Sheets that contain selenium compared by ionisation energy and minimum direct gap

For 7 sheets that contain selenium, the ionisation energy and minimum direct gap were computed at the PBEsol+D3 level with PySCF 2.15.1. The table gives the results. The crystal structures had been relaxed with PBE+D3(BJ) before these calculations.

| crystal | form | ionisation energy (eV) | minimum direct gap (eV) |
|---|---|---|---|
| In3Se2S | single layer | 6.19 | 1.7 |
| In2SeS | single layer | 5.66 | 1.8 |
| InSe | 3 layers | 5.46 | 0.8 |
| As2Se3 | 3 layers | 4.98 | 0.7 |
| Sb2TeSe2 | 3 layers | 5.02 | 0.3 |
| Sb2Te2Se | 2 layers | 4.82 | 0.4 |
| BiSb3Te2Se4 | 2 layers | 5.18 | 0.5 |

The minimum direct gap is largest for In2SeS at 1.8 eV and smallest for Sb2TeSe2 at 0.3 eV. In most pairs of crystals, the one with the higher ionisation energy also has the larger minimum direct gap. Compare In3Se2S and In2SeS: the ionisation energy is 6.19 eV for In3Se2S and 5.66 eV for In2SeS, while the minimum direct gap is 1.7 eV and 1.8 eV. Against the tendency, the minimum direct gap of In3Se2S is smaller. Crystals that contain indium (3 in the table) reach a mean minimum direct gap of 1.4 eV, compared with 0.5 eV for the rest.